### Formation energy and density of crystals that contain mercury

For 6 crystals that contain mercury we calculated the formation energy and density with vdW-DF3-opt1, using Quantum ESPRESSO 7.5. The results are collected in the table below. The mean atomic mass given in the table is derived from the composition alone and is not a result of the calculations.

| crystal | formation energy (eV/atom) | mean atomic mass (u) | density (g/cm³) |
|---|---|---|---|
| ZnHgSe2 (Cm) | -0.42 | 106 | 6.941 |
| HgSe (P3_221) | -0.16 | 140 | 8.971 |
| HgSe (zinc blende) | -0.14 | 140 | 7.901 |
| HgSe (wurtzite) | -0.13 | 140 | 7.891 |
| HgSe (rock salt) | -0.08 | 140 | 9.951 |
| HgSe (P6_3/mmc) | -0.04 | 140 | 8.150 |

In general, the mean atomic mass tends to be higher where the density is higher. The relation used throughout is that density is the mean atomic mass divided by the volume per atom, where a mass in u and a volume in Å³ require a factor of 1.6605 to give g/cm³. Values of the density range from 6.941 g/cm³ for ZnHgSe2 to 9.951 g/cm³ for HgSe (rock salt).